**Lattice parameter a and density of crystals of space group F-43m that contain tungsten**

Calculated values of lattice parameter a and density for 9 crystals of space group F-43m that contain tungsten are collected in the table. The calculations used PBE in VASP 6.6.1. The mean atomic mass is not a result of the calculations but follows directly from the formula.

| crystal | a (Å) | density (g/cm³) | mean atomic mass (u) |
|---|---|---|---|
| AuW7 | 8.812 | 14.4 | 185.5 |
| W5B | 7.327 | 15.7 | 155.0 |
| LuWTe4 | 8.645 | 8.9 | 144.9 |
| WTe4 | 8.706 | 7.0 | 138.8 |
| WSiGe4 | 7.525 | 7.8 | 83.7 |
| TaWSi4 | 6.885 | 9.7 | 79.5 |
| WSi5 | 6.960 | 6.4 | 54.0 |
| Mg2WO4 | 7.997 | 3.9 | 42.3 |
| WB5 | 5.677 | 8.6 | 39.6 |

Crystals with a larger lattice parameter a mostly have a higher mean atomic mass as well, though not without exceptions. WTe4 runs against this: its lattice parameter a is larger than that of W5B (8.706 Å against 7.327 Å), yet its mean atomic mass, 138.8 u, is lower than the 155.0 u of W5B. AuW7 shows the largest lattice parameter a here (8.812 Å), WB5 the smallest (5.677 Å).